**Crystals of space group C2: calculated band gaps**

For 9 crystals of space group C2, the table shows the band gaps. These were obtained from LAK calculations in VASP. All structures had first been relaxed with PBE. The mean atomic mass follows directly from the formula. No calculation is needed for it.

```
crystal    mean atomic mass (u)  band gap (eV)
Zn2HgO3                      63            0.0
Sn3Pb2C5                     83            0.2
Zn2CdO3                      49            0.7
TeSe2                        95            0.9
Ge3Pb2C5                     69            1.4
Si3Pb2C5                     56            2.2
Ti2SnO6                      34            4.1
HfTi2O6                      41            4.3
LuScSi2O7                    35            5.4
```

- Of all crystals in the table, LuScSi2O7 has the largest band gap, at 5.4 eV. The smallest band gap belongs to Zn2HgO3, at 0.0 eV.
- In most cases, a higher mean atomic mass goes with a smaller band gap.
- The tendency fails for TeSe2 and Zn2HgO3. Of the two, TeSe2 has the higher mean atomic mass, with 95 u against 63 u. But the band gap of TeSe2 is larger: 0.9 eV against 0.0 eV.
- Consider Si3Pb2C5 2.2 eV, Ge3Pb2C5 1.4 eV, Sn3Pb2C5 0.2 eV. Only one element changes, going down its group. The band gap drops each time.